We calculate the mean nearest-neighbour distance, density and formation energy of 6 crystals of space group R3m that contain sulfur with r2SCAN in VASP, and the following table reports the results. The column of mean atomic masses follows from the formulas and owes nothing to the calculations.

| crystal | mean nearest-neighbour distance (Å) | mean atomic mass (u) | density (g/cm³) | formation energy (eV/atom) |
|---|---|---|---|---|
| NbTeS | 2.59 | 84 | 5.8 | -0.858 |
| Cd7Se3S4 | 2.58 | 82 | 5.1 | -0.770 |
| MgZnSeS | 2.43 | 50 | 3.7 | -1.240 |
| MgZn4Hg3S8 | 2.38 | 72 | 5.3 | -0.738 |
| Zn2HgS3 | 2.36 | 71 | 5.5 | -0.683 |
| ZnBeTeS | 2.34 | 59 | 4.5 | -0.595 |

For the density, NbTeS marks the upper end of the table at 5.8 g/cm³, and MgZnSeS marks the lower end at 3.7 g/cm³. On the whole, the mean atomic mass grows with the density, although the trend admits exceptions. Zn2HgS3 and Cd7Se3S4 depart from the trend. With a density of 5.5 g/cm³, Zn2HgS3 exceeds Cd7Se3S4 (5.1 g/cm³), yet the mean atomic mass of Zn2HgS3, 71 u, is lower than that of Cd7Se3S4, 82 u. The heavier atoms of Cd7Se3S4 would by themselves make it denser than Zn2HgS3. The room they take up reverses this: the volume per atom is 26.892 Å³ for Cd7Se3S4 and 21.578 Å³ for Zn2HgS3.